Band gaps for a set of crystals that contain indium

For 8 crystals that contain indium, the band gaps were calculated with PBE, using Quantum ESPRESSO 7.5, and the results are collected in the following table. Unlike the other columns, the mean atomic mass is obtained from the formula alone and was not calculated.

<table>
<tr><th>crystal</th><th>structure</th><th>mean atomic mass (u)</th><th>band gap (eV)</th></tr>
<tr><td>In5Sb3As2</td><td>I-4m2</td><td>108.92</td><td>0.0</td></tr>
<tr><td>In3AuSn</td><td>Cm</td><td>132.03</td><td>0.0</td></tr>
<tr><td>Ga2In2SbAs2P</td><td>C2</td><td>83.96</td><td>0.0</td></tr>
<tr><td>GaIn3AsP3</td><td>Ima2</td><td>72.75</td><td>0.2</td></tr>
<tr><td>GaInCu2O4</td><td>Pnnm</td><td>46.95</td><td>0.5</td></tr>
<tr><td>YSc8InN10</td><td>P-1</td><td>35.17</td><td>0.5</td></tr>
<tr><td>AlInSi2O7</td><td>C2/m</td><td>28.18</td><td>2.7</td></tr>
<tr><td>RbInSiO4</td><td>P6_3</td><td>41.77</td><td>2.8</td></tr>
</table>

As a rule, though not without exceptions, the band gap is smaller for those crystals whose mean atomic mass is higher. The trend does not hold for RbInSiO4 and YSc8InN10: although RbInSiO4 has the higher mean atomic mass of the two (41.77 u against 35.17 u), its band gap of 2.8 eV is larger than the 0.5 eV of YSc8InN10.